Effective hole mass, effective electron mass, layer spacing and band gap of sheets that contain molybdenum: calculated values

Each row of the table is one of 6 sheets that contain molybdenum. The columns give effective hole mass, effective electron mass, layer spacing and band gap, calculated with rVV10 and the unnamed program.

| crystal | form | hole mass (mₑ) | electron mass (mₑ) | layer spacing (Å) | band gap (eV) |
|---|---|---|---|---|---|
| MoSe2 | 4 layers | 0.95 | 0.7 | 6.573 | 0.9 |
| Mo2SeS3 | 2 layers | 1.18 | 0.5 | 6.328 | 0.8 |
| MoO3 | 3 layers | 1.21 | 0.7 | 7.082 | 1.8 |
| MoTe2 | 3 layers | 1.61 | 0.6 | 7.120 | 0.8 |
| MoTeS | 3 layers | 2.06 | 0.8 | 6.869 | 0.4 |
| CoMoTeO6 | 2 layers | 8.37 | 5.0 | 8.881 | 0.7 |

The largest band gap in the table belongs to MoO3, at 1.8 eV. The smallest belongs to MoTeS, at 0.4 eV. A tendency appears when we sort by the band gap. As the band gap becomes larger, the effective hole mass mostly becomes smaller. An exception to the trend: MoO3 has a larger band gap than MoSe2 (1.8 eV against 0.9 eV), but a larger effective hole mass (1.21 mₑ against 0.95 mₑ).